# Calculated ionisation energy, electron affinity and band gap of films with (11-20) faces that contain antimony

Using Quantum ESPRESSO 7.5 with PBE, we computed ionisation energy, electron affinity and band gap for 14 films with (11-20) faces that contain antimony. The values follow.

```
crystal,crystal structure,film,ionisation energy (eV),electron affinity (eV),band gap (eV)
BaCd2Sb2(11-20),P-3m1,9.7 Å,3.81,3.14,0.66
La2AgIrSb2(11-20),R3m,9.5 Å,3.55,3.26,0.29
Al4SbAs3(11-20),R3m,4.1 Å,5.48,3.69,1.79
Al4GaSb5(11-20),R3m,4.4 Å,5.06,3.70,1.37
In3Sb2P(11-20),P3m1,4.5 Å,5.00,3.71,1.29
Al3Ga2Sb4As(11-20),R3m,4.3 Å,5.08,3.73,1.35
Ga2SbP(11-20),P3m1,4.1 Å,5.32,3.77,1.56
Al2Ga2InSb5(11-20),R3m,4.5 Å,4.95,3.79,1.16
GaInSb2(11-20),R3m,4.5 Å,4.83,3.82,1.01
Al2In3SbAs4(11-20),R3m,8.6 Å,4.95,3.92,1.03
Al4GaSb2As3(11-20),R3m,8.4 Å,5.02,4.12,0.90
Al4Sb2AsP(11-20),R3m,8.4 Å,5.07,4.16,0.91
CdSnSbP(11-20),R3m,8.7 Å,4.87,4.35,0.52
AlInSbAs(11-20),R3m,6.5 Å,4.93,4.70,0.23
```

Al4SbAs3(11-20) shows the largest band gap here (1.79 eV), while AlInSbAs(11-20) shows the smallest (0.23 eV). Crystals whose band gap is larger tend to have a higher ionisation energy as well. An exception: BaCd2Sb2(11-20) has the larger band gap (0.66 eV against 0.23 eV for AlInSbAs(11-20)) but a lower ionisation energy (3.81 eV against 4.93 eV). Compared with Al4Sb2AsP(11-20), In3Sb2P(11-20) too has a larger band gap (1.29 eV to 0.91 eV) and yet a lower ionisation energy (5.00 eV to 5.07 eV).